This exercise uses calculated data for 14 films with (10-10) faces that contain oxygen. The table gives mean nearest-neighbour distance and band gap, obtained with PBEsol in Quantum ESPRESSO 7.5.

\begin{tabular}{lrrrr}
\hline
crystal & crystal structure & film & mean nearest-neighbour distance (Å) & band gap (eV) \\
\hline
Ti2O(10-10) & CdI2 type & 12.8 Å & 2.064 & 0.0 \\
Ti2CO(10-10) & R-3m & 3.5 Å & 1.971 & 0.0 \\
CuRhO2(10-10) & R-3m & 4.4 Å & 1.839 & 0.0 \\
InCuO2(10-10) & R-3m & 5.7 Å & 1.858 & 0.0 \\
RhAgO2(10-10) & P6\_3/mmc & 5.3 Å & 2.013 & 0.2 \\
AlInCu2O4(10-10) & P-3m1 & 8.0 Å & 1.879 & 0.5 \\
GaInCu2O4(10-10) & P-3m1 & 5.4 Å & 1.876 & 0.5 \\
ZnO(10-10) & wurtzite & 5.6 Å & 1.875 & 1.3 \\
AlInO3(10-10) & P6\_3/mmc & 11.3 Å & 1.912 & 1.3 \\
MgZn5O6(10-10) & P31m & 9.7 Å & 1.923 & 1.6 \\
ScAuO2(10-10) & P6\_3/mmc & 13.9 Å & 2.034 & 1.9 \\
MgO(10-10) & P6\_3/mmc & 9.1 Å & 1.989 & 3.1 \\
SiO2(10-10) & P3\_121 & 10.0 Å & 1.600 & 3.9 \\
BeO(10-10) & wurtzite & 14.0 Å & 1.606 & 5.8 \\
\hline
\end{tabular}

Now we compare the band gap with the mean nearest-neighbour distance. In this table, no clear relation between them can be seen. Some crystals here contain copper, namely 4 of them. Their band gap averages 0.2 eV. The rest average 1.9 eV.